Here we collect calculated lattice parameter a and density for 9 crystals with the cubic Laves structure. The calculations used SevenNet-l3i5 and were run in SevenNet 0.13.0.

\begin{tabular}{lrr}
\hline
crystal & a (Å) & density (g/cm³) \\
\hline
Be2Cu & 6.021 & 4.965 \\
ScFe2 & 6.970 & 6.145 \\
TaV2 & 7.139 & 10.328 \\
YNi2 & 7.182 & 7.399 \\
HfV2 & 7.316 & 9.513 \\
ZrV2 & 7.355 & 6.447 \\
ScAu2 & 7.789 & 12.337 \\
Hf2Cu & 8.037 & 10.762 \\
SrAl2 & 8.285 & 3.307 \\
\hline
\end{tabular}

In this table there is no clear relation between the lattice parameter a and the density. SrAl2 has the largest lattice parameter a in the table (8.285 Å), and Be2Cu the smallest (6.021 Å).